Using rev-vdW-DF2 in CP2K, the density of states near the Fermi level and mean nearest-neighbour distance were calculated for 10 crystals that contain sulfur, and these values make up the table below. It should be said that the mean atomic mass does not come from the calculations but simply from the formula of each crystal.

```
crystal           DOS within 0.2 eV of the Fermi level (states/eV per atom)  mean nearest-neighbour distance (Å)  mean atomic mass (u)
ZnGeS3 (R3m)                                                            0.3                               2.4027                  46.8
Zn3SnS4 (P4/mmm)                                                        0.2                               2.5103                  55.4
YS (rock salt)                                                          0.4                               2.7519                  60.5
Zn3Se2S (Immm)                                                          0.2                               2.5964                  64.4
LiTa2AgS6 (Cmmm)                                                        0.2                               2.4851                  66.9
TaSnS4 (P2/m)                                                           0.4                               2.4944                  71.3
ZrSnSe2S2 (Pm)                                                          0.2                               2.5944                  72.0
HfReSe2S2 (P3m1)                                                        0.5                               2.5191                  97.8
NbWTe2S2 (Cm)                                                           0.7                               2.5497                  99.3
Hg2TeS (R3m)                                                            0.1                               2.6621                 140.2
```

The two ends of the range of density of states near the Fermi level are NbWTe2S2, with the highest density of states near the Fermi level of 0.7 states/eV per atom, and Hg2TeS, with the lowest density of states near the Fermi level of 0.1 states/eV per atom. The density of states near the Fermi level does not follow the mean nearest-neighbour distance in any obvious pattern across this set of crystals. The crystals Zn3SnS4 and HfReSe2S2 show that a similar mean nearest-neighbour distance does not mean a similar density of states near the Fermi level, since their mean nearest-neighbour distance values are 2.5103 Å and 2.5191 Å but their density of states near the Fermi level values are 0.2 states/eV per atom and 0.5 states/eV per atom.